What follows is a table of volume per atom and density for 13 crystals of space group R-3m, computed with VASP at the PBE+D3(BJ) level. The mean atomic mass in the table is not a result of the calculations but follows directly from the chemical formula.

```
crystal    mean atomic mass (u)  volume per atom (Å³)  density (g/cm³)
HfIN                      106.5                20.229              8.7
MgAl2S4                    29.5                20.178              2.4
AgSn                      113.3                21.311              8.8
NaBiS2                     74.0                23.155              5.3
NbS2                       52.3                18.889              4.6
Au4Ge3                    143.7                18.502             12.9
TaS2                       81.7                18.764              7.2
S                          32.1                16.437              3.2
In2Se3                     93.3                24.945              6.2
PbBi6Se10                 132.4                28.236              7.8
VS2                        38.4                16.453              3.9
Ga2Se3                     75.3                21.166              5.9
ZnBi2Se4                  114.2                25.297              7.5
```

In general, the mean atomic mass follows the density: where the density is higher, the mean atomic mass is usually higher too. Set against ZnBi2Se4, HfIN breaks the pattern: with 8.7 g/cm³ its density is higher than the 7.5 g/cm³ of ZnBi2Se4, but with 106.5 u its mean atomic mass is lower than the 114.2 u of ZnBi2Se4.

Even with heavier atoms, ZnBi2Se4 ends up less dense than HfIN, because its volume per atom of 25.297 Å³ exceeds the 20.229 Å³ of HfIN by enough to compensate. Since density is simply mean atomic mass over volume per atom, nothing else is needed to explain this. In the series VS2 3.9 g/cm³, NbS2 4.6 g/cm³, TaS2 7.2 g/cm³, where only one element changes as it moves down its group, the density rises at every step.